Fermi velocity and density of states near the Fermi level across crystals of space group Cmcm

Here we turn to 8 crystals of space group Cmcm. Their Fermi velocity and density of states near the Fermi level, as calculated with revPBE in FLEUR MaX-R8.1, are listed in the table that follows. The starting point for these calculations was a set of structures already relaxed with PBEsol. Only the mean atomic mass stands apart from the calculated values, because it is determined by the formula.

| crystal | mean Fermi velocity (×10⁵ m/s) | mean atomic mass (u) | DOS within 0.2 eV of the Fermi level (states/eV per atom) |
|---|---|---|---|
| MoB | 5.845 | 53 | 0.439 |
| NbB | 5.975 | 52 | 0.234 |
| NiB | 4.542 | 35 | 0.286 |
| LaAu | 4.296 | 168 | 0.713 |
| CoRh | 2.198 | 81 | 1.387 |
| VB | 4.019 | 31 | 0.291 |
| TaB | 6.678 | 96 | 0.205 |
| LaGa | 2.323 | 104 | 0.895 |

The density of states near the Fermi level ranges from 0.205 states/eV per atom for TaB up to 1.387 states/eV per atom for CoRh. The table suggests that the Fermi velocity generally runs against the density of states near the Fermi level: crystals whose density of states near the Fermi level is higher mostly have a Fermi velocity that is lower.

Looking closely, MoB and NiB do not fit the pattern. The density of states near the Fermi level is 0.439 states/eV per atom for MoB and 0.286 states/eV per atom for NiB, while the Fermi velocity is 5.845 ×10⁵ m/s for MoB and 4.542 ×10⁵ m/s for NiB, so the Fermi velocity of MoB is higher. For the 5 crystals that contain boron, the mean density of states near the Fermi level is 0.291 states/eV per atom, and for all the others it is 0.998 states/eV per atom. Consider VB 0.291 states/eV per atom, NbB 0.234 states/eV per atom, TaB 0.205 states/eV per atom. Here one element moves down its group of the periodic table, and the density of states near the Fermi level drops steadily from one member to the next.